# Exercise: band gap and density for a set of crystals of space group P-3m1

Consider the following 6 crystals of space group P-3m1. Their band gap and density were calculated using VASP 6.6.1 at the r2SCAN level, and the results are given in the table. The mean atomic mass listed here is fixed by the formula and is not part of the computed data.

```
crystal,band gap (eV),density (g/cm³),mean atomic mass (u)
MnCdS2,1.12,5.029,57.9
Sc2Al3InN6,1.62,5.093,30.8
Cs2PtC2,1.33,5.484,97.0
TiVN2,0.00,5.796,31.7
Zr6C5N,0.00,6.646,51.8
Ti2W2SiC3,0.00,9.516,65.9
```

The band gap and the density broadly move in opposite directions: the crystals with a larger band gap are, for the most part, those with a lower density. Compare Sc2Al3InN6 with MnCdS2: Sc2Al3InN6 has the larger band gap, 1.62 eV as against 1.12 eV, and yet its density (5.093 g/cm³) is higher than that of MnCdS2 (5.029 g/cm³).